In this experiment the mean nearest-neighbour distance and surface energy of 8 films with (11-20) faces that contain antimony were computed with MACE-MPA-0, and MACE was used for all runs. The table collects the results.

```
crystal            crystal structure    film  mean nearest-neighbour distance (Å)  surface energy (J/m²)
Al2SbAs(11-20)                   R3m  10.6 Å                                2.500                    0.5
GeSnSb2(11-20)                   R3m   9.7 Å                                2.753                    0.2
In2SbAs(11-20)                  P3m1   9.0 Å                                2.697                    0.3
AlIn2Sb3(11-20)                 P3m1   6.8 Å                                2.752                    0.4
InAlSb2(11-20)                   R3m  11.2 Å                                2.712                    0.5
AlGa2SbAs2(11-20)               P3m1   4.1 Å                                2.481                    0.5
LaYSb2(11-20)                   R-3m   6.8 Å                                3.086                    1.0
BaTiNi2Sb2(11-20)                R3m   6.4 Å                                2.556                    0.9
```

Between the surface energy and the mean nearest-neighbour distance, no consistent trend can be seen here. No crystal here exceeds LaYSb2(11-20) in mean nearest-neighbour distance, which reaches 3.086 Å, and none falls below AlGa2SbAs2(11-20), which comes to 2.481 Å.